# Point defects in crystals that contain titanium: calculated maximum shift of a host atom, outward shift of the neighbours and maximum gap near the Fermi level

For 8 point defects in crystals that contain titanium, the table reports maximum shift of a host atom, outward shift of the neighbours and maximum gap near the Fermi level. All entries come from PBE calculations run in Quantum ESPRESSO 7.5.

```
crystal     crystal structure                                                                 defect  max. shift of a host atom (Å)  mean outward shift of neighbours (Å)  max. gap near the Fermi level (eV)
Zr2HfTiO8                Cmm2                              O vacancy (site 4 of 4), cell of 23 atoms                           0.19                                -0.056                                2.25
ZrHfTiSe6                   –                             Se-on-Hf antisite, sheet, cell of 36 atoms                           0.06                                -0.037                                0.39
ZrTiPt2Sn2                R3m                                    Pt-on-Ti antisite, cell of 24 atoms                           0.06                                 0.057                                0.44
BaTiO3                   P4mm  Ba vacancy, −2.4% biaxial strain in the (001) plane, cell of 29 atoms                           0.11                                 0.062                                2.20
HfTiO4                     Pc                                    Hf-on-Ti antisite, cell of 24 atoms                           0.15                                 0.084                                3.27
ZrTiO4                  I-4m2                                           Ti vacancy, cell of 29 atoms                           0.84                                 0.201                                1.58
TiSiC2                 P6_3mc             Si-on-C antisite (next to 3 Si and 1 Ti), cell of 32 atoms                           0.72                                 0.282                                0.31
BaSrTi2O6                 R3m                             Ti vacancy (site 1 of 2), cell of 29 atoms                           0.39                                 0.315                                1.79
```

Between outward shift of the neighbours and maximum gap near the Fermi level, the table shows no evident link. Averaged over the 5 crystals that contain oxygen, the maximum gap near the Fermi level is 2.22 eV. For the rest, it is 0.38 eV. Among all entries, the Hf-on-Ti antisite in HfTiO4 shows the largest maximum gap near the Fermi level (3.27 eV) and the Si-on-C antisite in TiSiC2 the smallest (0.31 eV).